**Computed linear thermal expansion coefficient at 300 K, density, transverse speed of sound and longitudinal speed of sound for a set of crystals of space group Pm-3m**

For 11 crystals of space group Pm-3m, the linear thermal expansion coefficient at 300 K, density, transverse speed of sound and longitudinal speed of sound were calculated with PET-OMAD-S using UPET, and the results are given below.

```json
[
  {"crystal": "Ca4Te3Se", "linear thermal expansion at 300 K (×10⁻⁶/K)": 22.0, "density (g/cm³)": 4.344, "transverse speed of sound (km/s)": 2.461, "longitudinal speed of sound (km/s)": 4.077},
  {"crystal": "Rb4IBr3", "linear thermal expansion at 300 K (×10⁻⁶/K)": 48.9, "density (g/cm³)": 3.467, "transverse speed of sound (km/s)": 1.365, "longitudinal speed of sound (km/s)": 2.511},
  {"crystal": "Ni3PtSi8", "linear thermal expansion at 300 K (×10⁻⁶/K)": 10.2, "density (g/cm³)": 5.970, "transverse speed of sound (km/s)": 2.463, "longitudinal speed of sound (km/s)": 5.765},
  {"crystal": "Ti3InN", "linear thermal expansion at 300 K (×10⁻⁶/K)": 9.1, "density (g/cm³)": 6.333, "transverse speed of sound (km/s)": 2.703, "longitudinal speed of sound (km/s)": 5.739},
  {"crystal": "Sc3AlC", "linear thermal expansion at 300 K (×10⁻⁶/K)": 7.8, "density (g/cm³)": 3.239, "transverse speed of sound (km/s)": 5.027, "longitudinal speed of sound (km/s)": 7.981},
  {"crystal": "Mg8SiGe3", "linear thermal expansion at 300 K (×10⁻⁶/K)": 17.9, "density (g/cm³)": 2.856, "transverse speed of sound (km/s)": 3.607, "longitudinal speed of sound (km/s)": 5.902},
  {"crystal": "Mg8GePb3", "linear thermal expansion at 300 K (×10⁻⁶/K)": 16.4, "density (g/cm³)": 4.876, "transverse speed of sound (km/s)": 2.339, "longitudinal speed of sound (km/s)": 3.808},
  {"crystal": "TaO", "linear thermal expansion at 300 K (×10⁻⁶/K)": 5.4, "density (g/cm³)": 13.366, "transverse speed of sound (km/s)": 3.335, "longitudinal speed of sound (km/s)": 5.915},
  {"crystal": "CdPb3F8", "linear thermal expansion at 300 K (×10⁻⁶/K)": 26.5, "density (g/cm³)": 7.673, "transverse speed of sound (km/s)": 1.703, "longitudinal speed of sound (km/s)": 3.795},
  {"crystal": "Ba4Se3S", "linear thermal expansion at 300 K (×10⁻⁶/K)": 14.9, "density (g/cm³)": 4.923, "transverse speed of sound (km/s)": 2.078, "longitudinal speed of sound (km/s)": 3.718},
  {"crystal": "Na8SeS3", "linear thermal expansion at 300 K (×10⁻⁶/K)": 29.2, "density (g/cm³)": 2.097, "transverse speed of sound (km/s)": 2.740, "longitudinal speed of sound (km/s)": 4.864}
]
```

The longitudinal speed of sound and the linear thermal expansion coefficient at 300 K largely run in opposite directions: the larger the linear thermal expansion coefficient at 300 K, the lower the longitudinal speed of sound in most cases. Against this tendency, the longitudinal speed of sound of Na8SeS3 (4.864 km/s) is higher than that of Ba4Se3S (3.718 km/s), even though the linear thermal expansion coefficient at 300 K of Na8SeS3 (29.2 ×10⁻⁶/K) is larger than that of Ba4Se3S (14.9 ×10⁻⁶/K). Among the listed crystals, the linear thermal expansion coefficient at 300 K of Rb4IBr3 is largest and that of TaO is smallest, with 48.9 ×10⁻⁶/K and 5.4 ×10⁻⁶/K respectively.